### Crystals of space group P3m1 that contain oxygen: Fermi velocity and volume per atom

The Fermi velocity and volume per atom of 6 crystals of space group P3m1 that contain oxygen are given below. Each value is a calculated result. The calculations used PBE in VASP 6.6.1.

```json
[
  {"crystal": "BeNiO2", "mean Fermi velocity (×10⁵ m/s)": 1.2, "volume per atom (Å³)": 8.7},
  {"crystal": "GaAgO2", "mean Fermi velocity (×10⁵ m/s)": 1.3, "volume per atom (Å³)": 14.0},
  {"crystal": "CaGeCO", "mean Fermi velocity (×10⁵ m/s)": 1.7, "volume per atom (Å³)": 17.6},
  {"crystal": "YCuTeO", "mean Fermi velocity (×10⁵ m/s)": 2.8, "volume per atom (Å³)": 21.5},
  {"crystal": "WMoCO", "mean Fermi velocity (×10⁵ m/s)": 2.9, "volume per atom (Å³)": 12.3},
  {"crystal": "InAgTeO", "mean Fermi velocity (×10⁵ m/s)": 4.6, "volume per atom (Å³)": 23.4}
]
```

Crystals with a higher Fermi velocity mostly have a larger volume per atom as well. This is a tendency, not a strict rule. An exception: WMoCO has a Fermi velocity of 2.9 ×10⁵ m/s, above the 1.7 ×10⁵ m/s of CaGeCO. Its volume per atom, 12.3 Å³, is smaller than the 17.6 Å³ of CaGeCO. With PBE, calculated volumes are usually slightly too large. This makes the densities slightly too low.